### Poisson's ratio, density and mean nearest-neighbour distance of crystals of space group Cm that contain oxygen, calculated values

The following table holds 13 crystals of space group Cm that contain oxygen together with their Poisson's ratio, density and mean nearest-neighbour distance, all calculated by me with SevenNet-0 in SevenNet 0.13.0.

| crystal | Poisson's ratio | density (g/cm³) | mean nearest-neighbour distance (Å) |
|---|---|---|---|
| Mg2ZnCd2O5 | 0.362 | 4.95 | 2.04 |
| MgCo3O4 | 0.397 | 4.48 | 1.99 |
| Zn3CdO4 | 0.379 | 5.74 | 2.03 |
| Zn2CuO3 | 0.402 | 5.50 | 1.98 |
| Nb3SbO10 | 0.358 | 4.48 | 1.92 |
| Sc5InO9 | 0.316 | 4.58 | 2.09 |
| Mg3CdO4 | 0.346 | 3.87 | 2.02 |
| Zn2Ga2CdGeO8 | 0.387 | 5.92 | 1.97 |
| YSc2InO6 | 0.390 | 4.80 | 2.09 |
| MgZn6O7 | 0.364 | 5.06 | 2.00 |
| K3TaNb2O9 | 0.395 | 5.16 | 2.10 |
| La2TaSbO8 | 0.289 | 6.98 | 2.05 |
| MgZn2CdO4 | 0.368 | 5.12 | 2.02 |

In this table Zn2CuO3 has the highest Poisson's ratio, 0.402, and La2TaSbO8 the lowest, 0.289. Knowing the mean nearest-neighbour distance of a crystal in this table tells me little about its Poisson's ratio. Whether all of these crystals can be made is not something these calculations show, and some exist only on paper.